Below, 6 crystals of space group Pn-3m are listed together with their density and minimum optical phonon frequency. All values were obtained from calculations with PET-OMAD-S in UPET.

| crystal | density (g/cm³) | min. optical phonon at Γ (cm⁻¹) |
|---|---|---|
| Hg3As2 | 9.434 | -40 |
| Cd3Sb2 | 6.423 | -55 |
| In2O | 6.342 | -78 |
| Cu2O | 6.302 | 36 |
| Na2O | 1.650 | 14 |
| Li2O | 1.397 | -85 |

In the present data, the density and the minimum optical phonon frequency are not related in any evident way. In2O and Cu2O have nearly the same density (6.342 g/cm³ and 6.302 g/cm³), but clearly different values of minimum optical phonon frequency (-78 cm⁻¹ and 36 cm⁻¹). Among the crystals listed, Cu2O has the highest minimum optical phonon frequency, at 36 cm⁻¹, and Li2O the lowest, at -85 cm⁻¹.

A negative entry in the table of phonon frequencies is to be read as an imaginary frequency. Such a frequency indicates that the structure, in this form, is not stable.